For this table I ran the unnamed code with PBEsol on 13 crystals of space group P4/nmm that contain sulfur and took their volume per atom and formation energy from the output. Keep in mind that the mean atomic mass is not a computed result. It is fixed by the composition.

\begin{tabular}{lrrr}
\hline
crystal & volume per atom (Å³) & mean atomic mass (u) & formation energy (eV/atom) \\
\hline
ZrSO & 13.4 & 46 & -2.6263 \\
ZrS & 17.3 & 62 & -1.6262 \\
LuS2 & 18.0 & 80 & -1.7025 \\
ErS2 & 18.6 & 77 & -1.7111 \\
LuCrAsS & 19.0 & 83 & -0.8527 \\
CeCrAsS & 19.1 & 75 & -0.9634 \\
YCrAsS & 19.8 & 62 & -0.9347 \\
Cd2SeS & 21.0 & 84 & -0.5094 \\
LaS2 & 21.7 & 68 & -1.8762 \\
LaCrAsS & 21.8 & 74 & -1.0099 \\
In2SeS & 23.2 & 85 & -0.4465 \\
Pb2SeS & 27.1 & 131 & -0.5413 \\
WS3 & 29.2 & 70 & -0.0756 \\
\hline
\end{tabular}

Of all the crystals here, WS3 has the largest volume per atom, 29.2 Å³, and ZrSO the smallest volume per atom, 13.4 Å³. There is a loose tendency for crystals with a larger volume per atom to have a higher formation energy too. One case that goes against this is LaS2 and LuCrAsS: LaS2 has the larger volume per atom of the two (21.7 Å³ against 19.0 Å³), yet its formation energy of -1.8762 eV/atom is lower than the -0.8527 eV/atom of LuCrAsS. ErS2 is another exception: its volume per atom is larger than that of ZrS (18.6 Å³ against 17.3 Å³), yet its formation energy is lower (-1.7111 eV/atom against -1.6262 eV/atom).